Volumes per atom for crystals of four elements

We calculated the volumes per atom of 9 crystals of four elements. The method was rev-vdW-DF2, and the program was VASP 6.6.1. The results are in the table. The mean atomic mass came from the formula alone, not from the calculations.

| crystal | structure | volume per atom (Å³) | mean atomic mass (u) |
|---|---|---|---|
| CdSnPbTe4 | R3m | 31.4 | 135.53 |
| AlAuAsCl | P3m1 | 27.1 | 83.58 |
| BiSb3Se5S | Pm | 27.1 | 100.12 |
| Cr2SeI2O | Pmm2 | 23.7 | 75.46 |
| TiSn4Se2S8 | P3m1 | 22.9 | 62.48 |
| NbFeTe2Se2 | P2/m | 22.9 | 93.65 |
| CuBiSCl2 | Cmcm | 21.7 | 75.10 |
| TaMo3Se4S4 | P3m1 | 19.5 | 76.08 |
| Ta2Si4GeC5 | P3m1 | 12.6 | 50.58 |

The volume per atom was largest for CdSnPbTe4 (31.4 Å³) and smallest for Ta2Si4GeC5 (12.6 Å³). Mean atomic mass and volume per atom tended to rise together. A higher mean atomic mass usually came with a larger volume per atom. An exception appeared with TaMo3Se4S4. Its mean atomic mass of 76.08 u exceeded the 62.48 u of TiSn4Se2S8. Its volume per atom of 19.5 Å³ was nonetheless smaller than that of TiSn4Se2S8, which was 22.9 Å³.